Defect formation energy, outward shift of the neighbours and maximum shift of a host atom of mercury vacancies from calculation

Using VASP 6.6.1, we computed the defect formation energy, outward shift of the neighbours and maximum shift of a host atom of 16 mercury vacancies at the PBE level. The results are listed in the table.

<table>
<tr><th>crystal</th><th>crystal structure</th><th>defect</th><th>defect formation energy (eV)</th><th>mean outward shift of neighbours (Å)</th><th>max. shift of a host atom (Å)</th></tr>
<tr><td>Ti3Hg</td><td>Pm-3n</td><td>Hg vacancy, cell of 31 atoms</td><td>2.9</td><td>0.0</td><td>0.019</td></tr>
<tr><td>Mg2Cd3Hg3Se8</td><td>P222</td><td>Hg vacancy (site 1 of 2), cell of 31 atoms</td><td>2.5</td><td>−0.2</td><td>0.176</td></tr>
<tr><td>ZnHg2S3</td><td>P3m1</td><td>Hg vacancy (site 1 of 2), cell of 23 atoms</td><td>2.2</td><td>−0.1</td><td>0.180</td></tr>
<tr><td>HgCdSe2</td><td>P3m1</td><td>Hg vacancy, cell of 35 atoms</td><td>2.2</td><td>−0.2</td><td>0.188</td></tr>
<tr><td>MgHgS2</td><td>R3m</td><td>Hg vacancy, cell of 27 atoms</td><td>2.7</td><td>−0.1</td><td>0.204</td></tr>
<tr><td>MgHg2N2</td><td>P-3m1</td><td>Hg vacancy, cell of 34 atoms</td><td>0.6</td><td>0.2</td><td>0.207</td></tr>
<tr><td>Hg6TeSe2S3</td><td>P3m1</td><td>Hg vacancy (site 5 of 6), cell of 35 atoms</td><td>2.1</td><td>0.0</td><td>0.213</td></tr>
<tr><td>MgZn2HgS4</td><td>P3m1</td><td>Hg vacancy, cell of 31 atoms</td><td>2.3</td><td>−0.2</td><td>0.225</td></tr>
<tr><td>CdHgAsI</td><td>R3m</td><td>Hg vacancy, cell of 27 atoms</td><td>0.9</td><td>0.2</td><td>0.241</td></tr>
<tr><td>ZnHgTeS</td><td>P3m1</td><td>Hg vacancy, cell of 35 atoms</td><td>1.8</td><td>−0.1</td><td>0.248</td></tr>
<tr><td>Cu2HgSiTe4</td><td>I-42m</td><td>Hg vacancy, cell of 31 atoms</td><td>0.8</td><td>−0.2</td><td>0.252</td></tr>
<tr><td>ZnHgS2</td><td>P3m1</td><td>Hg vacancy (site 3 of 3), cell of 35 atoms</td><td>2.2</td><td>−0.2</td><td>0.261</td></tr>
<tr><td>Hg2SeS</td><td>P3m1</td><td>Hg vacancy (next to 1 S and 3 Se), cell of 35 atoms</td><td>2.0</td><td>−0.2</td><td>0.265</td></tr>
<tr><td>Ba2ZnHgO4</td><td>P4/mmm</td><td>Hg vacancy, +2% biaxial strain in the (001) plane, cell of 31 atoms</td><td>1.5</td><td>0.5</td><td>0.452</td></tr>
<tr><td>MgHg2</td><td>I4/mmm</td><td>Hg vacancy, cell of 26 atoms</td><td>0.3</td><td>−0.1</td><td>0.590</td></tr>
<tr><td>Hg2PBr</td><td>R3m</td><td>Hg vacancy (3-fold site), cell of 27 atoms</td><td>1.5</td><td>−0.2</td><td>0.864</td></tr>
</table>

The defect formation energy ranges from 0.3 eV for the Hg vacancy in MgHg2 to 2.9 eV for the Hg vacancy in Ti3Hg. The maximum shift of a host atom and the defect formation energy are inversely correlated: where the maximum shift of a host atom is larger, the defect formation energy is usually lower. This trend is not without exceptions. The Hg vacancy in ZnHgS2 has a larger maximum shift of a host atom than the Hg vacancy in MgHg2N2 (0.261 Å against 0.207 Å), yet its defect formation energy is higher (2.2 eV against 0.6 eV). Another deviation is found when the Hg vacancy in Hg2SeS is compared with the Hg vacancy in CdHgAsI. The larger maximum shift of a host atom belongs to the Hg vacancy in Hg2SeS (0.265 Å, compared with 0.241 Å for the Hg vacancy in CdHgAsI), but the defect formation energy of the Hg vacancy in Hg2SeS, 2.0 eV, is higher than that of the Hg vacancy in CdHgAsI, 0.9 eV. For the 7 crystals that contain sulfur, we obtain a mean defect formation energy of 2.2 eV, while the rest average 1.5 eV.